**Tellurium vacancies compared by outward shift of the neighbours, maximum shift of a host atom and defect formation energy**

Below are the outward shift of the neighbours, maximum shift of a host atom and defect formation energy of 11 tellurium vacancies. They come from SevenNet-0+D3(BJ) calculations in SevenNet 0.13.0.

| crystal | crystal structure | defect | mean outward shift of neighbours (Å) | max. shift of a host atom (Å) | defect formation energy (eV) |
|---|---|---|---|---|---|
| Bi2Te3 | R-3m | Te vacancy (3-fold site), cell of 34 atoms | 0.1 | 0.1 | 1.3 |
| BiSbTe3 | – | Te vacancy (next to 1 Bi and 2 Sb), sheet, cell of 19 atoms | 0.0 | 0.2 | 1.0 |
| WMoTeSe3 | P3m1 | Te vacancy, cell of 23 atoms | 0.0 | 0.1 | 2.0 |
| BiSb3Te6 | R3m | Te vacancy (site 6 of 6), cell of 29 atoms | -0.1 | 0.1 | 1.2 |
| BiTe | P-3m1 | Te vacancy (site 2 of 3), cell of 35 atoms | -0.2 | 0.3 | 1.1 |
| Ga2TeSe | P-3m1 | Te vacancy, cell of 31 atoms | -0.3 | 0.3 | 1.7 |
| Al2Te3 | R3 | Te vacancy (site 1 of 4), cell of 29 atoms | -0.4 | 0.6 | 0.9 |
| AlGa2Te3 | C2/m | Te vacancy (next to 3 Ga), cell of 35 atoms | -0.5 | 0.6 | 1.6 |
| MgCd4Te2Se3 | Cm | Te vacancy (next to 4 Cd), cell of 29 atoms | -0.5 | 0.9 | 2.2 |
| Zn3CdHg3Te7 | R3m | Te vacancy (site 2 of 7), cell of 41 atoms | -0.6 | 1.2 | 1.3 |
| Cd4TeSe3 | P-43m | Te vacancy, cell of 31 atoms | -0.6 | 0.8 | 2.3 |

Crystals with a larger outward shift of the neighbours tend to have a smaller maximum shift of a host atom. The Te vacancy in BiSbTe3 and the Te vacancy in BiSb3Te6 go against this trend. The outward shift of the neighbours of the Te vacancy in BiSbTe3 is larger (0.0 Å against -0.1 Å). Yet its maximum shift of a host atom is larger: 0.2 Å against 0.1 Å. The 3 crystals that contain cadmium have a mean maximum shift of a host atom of 1.0 Å. The others have a mean of 0.3 Å.

All defects are neutral. Their energies refer to atoms exchanged with the pure elements.